**The mean nearest-neighbour distance and density of crystals that contain lithium from calculations**

Below, the table shows the mean nearest-neighbour distance and density of 11 crystals that contain lithium, as we calculate them with MACE-MPA-0+D3(BJ) in MACE 0.3.16. The formula of each crystal fixes its mean atomic mass, so this column is not a result of the calculations.

```
crystal,mean atomic mass (u),mean nearest-neighbour distance (Å),density (g/cm³)
LiGaTe2 (I-42d),82.97,2.643,4.794
LiCrF4 (P2/m),22.49,1.952,3.309
KLiTaNbO6 (R3),41.59,2.013,5.534
KLiTa2Al2Bi2O12 (I4mm),53.59,2.032,7.411
LiH3CO3 (Pna2_1),8.75,1.213,1.459
Li3AsO4 (Pnma),19.97,1.804,3.049
LiCl (rock salt),21.20,2.546,2.134
LiInSn2O6 (Pmm2),45.52,2.014,5.422
LiBiBr2Cl2 (Cmmm),74.44,2.681,4.386
LiNbS2 (P6_3/mmc),40.99,2.496,4.438
RbLiTa2O6 (Amm2),55.03,2.030,7.061
```

As a rule, the table shows a larger mean nearest-neighbour distance for crystals whose mean atomic mass is higher. Compared with LiCl, LiInSn2O6 goes against the trend. It has a higher mean atomic mass, 45.52 u instead of 21.20 u, and still its mean nearest-neighbour distance of 2.014 Å is smaller than the 2.546 Å of LiCl. The largest mean nearest-neighbour distance we find is that of LiBiBr2Cl2, 2.681 Å, and the smallest mean nearest-neighbour distance is that of LiH3CO3, 1.213 Å.